Results for point defects in crystals that contain sulfur: change in volume per atom and distance to the site's neighbours

My calculations with PBEsol in the unnamed code gave the change in volume per atom and distance to the site's neighbours of the 7 point defects in crystals that contain sulfur shown in the table.

| crystal | crystal structure | defect | change in volume (%) | mean distance to neighbours (Å) |
|---|---|---|---|---|
| Pb3SeS2 | C2/m | 16.7% Bi | -0.518 | 2.92 |
| Ta3S5 | P1 | 5% Cl | 0.255 | 2.52 |
| NbPS4 | I-4 | W-doped, cell of 48 atoms | 0.308 | 2.24 |
| SrCu2SiS4 | I-42m | Ge-doped, cell of 32 atoms | 0.888 | 2.22 |
| Sn3Te2S | P-3m1 | I-doped, cell of 24 atoms | 2.139 | 3.26 |
| Zr2S | CdI2 type | Te-doped, cell of 27 atoms | 2.516 | 2.72 |
| ZnS | wurtzite | Ca-doped, cell of 36 atoms | 2.655 | 2.61 |

The change in volume per atom ranges from -0.518 % for Pb3SeS2 with 16.7% Bi to 2.655 % for Ca-doped ZnS. The distance to the site's neighbours and the change in volume per atom do not seem to be related in any clear way here.